**Table of defect formation energy and maximum gap near the Fermi level for point defects in crystals that contain tellurium**

Each of the 10 point defects in crystals that contain tellurium in this table has its defect formation energy and maximum gap near the Fermi level given, calculated with PBEsol in the unnamed plane-wave code.

| crystal | crystal structure | defect | defect formation energy (eV) | max. gap near the Fermi level (eV) |
|---|---|---|---|---|
| Zn3Te2Se | P3m1 | Se-on-Te antisite (site 2 of 4), cell of 36 atoms | −0.52 | 0.5 |
| PtSnTeSe2S | – | Sn-on-Te antisite, sheet, cell of 36 atoms | 0.93 | 0.6 |
| Pb7Te5S2 | R-3m | S interstitial, cell of 43 atoms | 0.98 | 0.4 |
| MnCdTe2 | Cm | Te interstitial, cell of 33 atoms | 1.10 | 0.3 |
| InTe | – | In vacancy, sheet, cell of 35 atoms | 1.42 | 0.9 |
| Pb3TeSeS | P3m1 | Se-on-Pb antisite (next to 3 S and 3 Se), cell of 24 atoms | 2.16 | 0.5 |
| MgZnTe2 | R3m | Te-on-Zn antisite (site 2 of 2), cell of 32 atoms | 2.33 | 0.4 |
| Zn5CdTe6 | Cm | Te vacancy (site 5 of 6), cell of 23 atoms | 2.70 | 1.1 |
| WTe2 | – | Te-on-W antisite, sheet, cell of 36 atoms | 3.49 | 0.2 |
| MgCdTe2 | P3m1 | Mg vacancy, cell of 35 atoms | 3.74 | 1.2 |

Between the maximum gap near the Fermi level and the defect formation energy there is no clear pattern here. The maximum gap near the Fermi level ranges from 0.2 eV for the Te-on-W antisite in WTe2 up to 1.2 eV for the Mg vacancy in MgCdTe2. If we group by whether the crystals contain cadmium, the 3 that do average 0.9 eV in maximum gap near the Fermi level, and the others 0.5 eV. These are neutral defects. Atoms removed or added are exchanged with the pure elements.